Computed distance to the site's neighbours, maximum atomic spin moment and change in volume per atom for a set of point defects in crystals that contain aluminium

The table below gives the distance to the site's neighbours, maximum atomic spin moment and change in volume per atom for 7 point defects in crystals that contain aluminium. All values were obtained from PBE calculations carried out in VASP.

| crystal | crystal structure | defect | mean distance to neighbours (Å) | max. spin moment of an atom (μB) | change in volume (%) |
|---|---|---|---|---|---|
| Al2CoPt | P4/mmm | 12.5% Pd | 2.7918 | 0.796 | -0.154 |
| Zn2Al3Ni5 | P4/mmm | 10% Fe | 2.5372 | 2.178 | 0.434 |
| ScAlN2 | P3m1 | 16.7% Cd | 2.2973 | 0.191 | 3.042 |
| AlInCdO4 | R3m | Ag-doped, cell of 28 atoms | 2.2029 | 0.301 | -0.389 |
| YAlO3 | R-3c | Cd-doped, cell of 40 atoms | 2.1781 | 0.089 | 5.134 |
| LaYAl2O6 | R32 | Ti-doped, cell of 40 atoms | 2.0601 | 0.907 | -0.557 |
| NbAlPb2O6 | Pmm2 | 16.7% N | 2.0120 | 0.458 | 0.665 |

Values of the distance to the site's neighbours span the interval between 2.0120 Å, found for NbAlPb2O6 with 16.7% N, and 2.7918 Å, found for Al2CoPt with 12.5% Pd. Within this set, the distance to the site's neighbours and the maximum atomic spin moment show no clear relation to each other. Averaged over the 4 crystals that contain oxygen, the distance to the site's neighbours is 2.1133 Å, against 2.5421 Å for the others.